For 11 point defects in crystals that contain silver I calculated the change in volume per atom and distance to the site's neighbours with LDA, using SIESTA. The results are in the table.

| crystal | crystal structure | defect | change in volume (%) | mean distance to neighbours (Å) |
|---|---|---|---|---|
| In5AgS8 | F-43m | 20% Zn | -3.905 | 2.5060 |
| Ag3SbS3 | R3c | N-doped, cell of 28 atoms | -3.116 | 2.1058 |
| Ag2O | Cmme | 25% N, +1.6% biaxial strain in the (110) plane | -2.048 | 1.9816 |
| MgAgSb | half-Heusler | Ge-doped, cell of 24 atoms | -1.921 | 2.6805 |
| AgI | rock salt | 6.25% S | -1.840 | 2.5480 |
| AlAgSb4O12 | P2/m | 12.5% Sn | -1.044 | 2.0751 |
| In4Ag3 | Amm2 | 12.5% Cd | -0.718 | 3.0063 |
| AlAgTe2 | R-3m | Sb-doped, cell of 28 atoms | -0.256 | 2.8138 |
| SrAgAs | P6_3/mmc | 25% Cd | 1.770 | 2.6089 |
| CuAg5Sn2 | P2_1/m | 25% Bi | 2.401 | 2.9768 |
| Ag2AuSn | P3m1 | 25% Cd | 2.866 | 3.0531 |

In terms of change in volume per atom, Ag2AuSn with 25% Cd was at the top with 2.866 % and In5AgS8 with 20% Zn at the bottom with -3.905 %. There was a general tendency for a larger distance to the site's neighbours to go with a larger change in volume per atom.

One exception was In5AgS8 with 20% Zn: its distance to the site's neighbours was larger than that of Ag2O with 25% N (2.5060 Å against 1.9816 Å), yet its change in volume per atom was smaller (-3.905 % against -2.048 %). Similar distance to the site's neighbours did not mean similar change in volume per atom here: In4Ag3 with 12.5% Cd and CuAg5Sn2 with 25% Bi had 3.0063 Å and 2.9768 Å, but -0.718 % and 2.401 %.